We calculated minimum direct gaps for 20 crystals that contain lanthanum. The method was AM05. The program was VASP 6.6.1. The results are listed below. The structures used here come from an earlier relaxation with r2SCAN. The mean atomic mass is derived from the formula, not from the calculations.

<table>
<tr><th>crystal</th><th>structure</th><th>minimum direct gap (eV)</th><th>mean atomic mass (u)</th></tr>
<tr><td>LaLuSc2O6</td><td>I-42m</td><td>3.43</td><td>50.0</td></tr>
<tr><td>KLaZr2O6</td><td>P4/mmm</td><td>3.21</td><td>45.6</td></tr>
<tr><td>KLaHf2O6</td><td>P4/mmm</td><td>3.62</td><td>63.1</td></tr>
<tr><td>LaTaO4</td><td>P2_1/c</td><td>2.77</td><td>64.0</td></tr>
<tr><td>La2ScAlO6</td><td>P4/mmm</td><td>2.87</td><td>44.6</td></tr>
<tr><td>LaLuAl2O6</td><td>I-42m</td><td>3.79</td><td>46.4</td></tr>
<tr><td>NaLaTi2O6</td><td>P4/mmm</td><td>2.09</td><td>35.4</td></tr>
<tr><td>LaYIn2O6</td><td>P3m1</td><td>1.62</td><td>55.3</td></tr>
<tr><td>NaLaZr2O6</td><td>P4/mmm</td><td>3.29</td><td>44.0</td></tr>
<tr><td>La2LuY3O9</td><td>P3m1</td><td>4.08</td><td>57.6</td></tr>
<tr><td>NaLaHf2O6</td><td>P4/mmm</td><td>3.72</td><td>61.5</td></tr>
<tr><td>LaMnPO</td><td>P4/nmm</td><td>0.47</td><td>60.2</td></tr>
<tr><td>La2LuAlO6</td><td>P4/mmm</td><td>1.28</td><td>57.6</td></tr>
<tr><td>La2YAlO6</td><td>P4/mmm</td><td>1.78</td><td>49.0</td></tr>
<tr><td>La3NbO7</td><td>Cmcm</td><td>3.06</td><td>56.5</td></tr>
<tr><td>KLaTi2O6</td><td>P4/mmm</td><td>1.98</td><td>37.0</td></tr>
<tr><td>Ca2LaTaO6</td><td>C2/m</td><td>3.62</td><td>49.6</td></tr>
<tr><td>NaLaSn2O6</td><td>P4/mmm</td><td>2.31</td><td>49.5</td></tr>
<tr><td>LaYV2O8</td><td>I-4</td><td>2.93</td><td>38.1</td></tr>
<tr><td>NaLaZr2O6</td><td>Pmma</td><td>3.61</td><td>44.0</td></tr>
</table>

Knowing the minimum direct gap of a crystal here says little about its mean atomic mass. The minimum direct gap ranges from 0.47 eV for LaMnPO to 4.08 eV for La2LuY3O9.